# Table of crystals of three elements with their mean nearest-neighbour distance and Fermi velocity

Each row of the table belongs to one of 8 crystals of three elements and shows its mean nearest-neighbour distance and Fermi velocity, as CP2K calculates them with LDA.

```
crystal            mean nearest-neighbour distance (Å)  mean Fermi velocity (×10⁵ m/s)
HgCdTe2 (P4/mmm)                                2.9852                           7.115
HgCdTe2 (R-3m)                                  2.9815                           6.875
Zn2HgSn (F-43m)                                 2.9438                          11.621
SnSbCl (P3m1)                                   2.8817                           3.715
MgCdAg2 (Heusler)                               2.8316                          14.182
VCrP2 (Imm2)                                    2.3097                           2.997
B2PN (R-3m)                                     1.9044                           9.883
B2PN (P-3m1)                                    1.9027                           9.936
```

The lowest Fermi velocity belongs to VCrP2 (2.997 ×10⁵ m/s), the highest Fermi velocity to MgCdAg2 (14.182 ×10⁵ m/s). In this table, the Fermi velocity and the mean nearest-neighbour distance show no clear relation.